Table of band gap and effective hole mass for crystals of space group Cm

The table lists the band gap and effective hole mass of 6 crystals of space group Cm, calculated with r2SCAN+D4 in VASP. The structures used here come from an earlier relaxation with r2SCAN+D3(BJ).

| crystal | band gap (eV) | hole mass (mₑ) |
|---|---|---|
| Al6Se5S | 1.551 | 0.52 |
| Ga4Se3S | 1.556 | 0.36 |
| Ga6Se5S | 1.530 | 0.34 |
| GaInSeS | 1.551 | 0.34 |
| Ga3In3Te2Se4 | 0.904 | 0.27 |
| In6Se5S | 0.886 | 0.24 |

Of the crystals listed, Ga4Se3S has the largest band gap, 1.556 eV, and In6Se5S has the smallest, 0.886 eV. There is a general tendency for the band gap to be larger where the effective hole mass is larger. Compare Al6Se5S (effective hole mass 0.52 mₑ, band gap 1.551 eV) with Ga4Se3S (effective hole mass 0.36 mₑ, band gap 1.556 eV). The effective hole mass is larger for Al6Se5S, but the band gap is smaller, contrary to the tendency. In the series Al6Se5S 1.551 eV, Ga6Se5S 1.530 eV, In6Se5S 0.886 eV, one element is replaced at each step by the next element down its group, and the band gap decreases every time.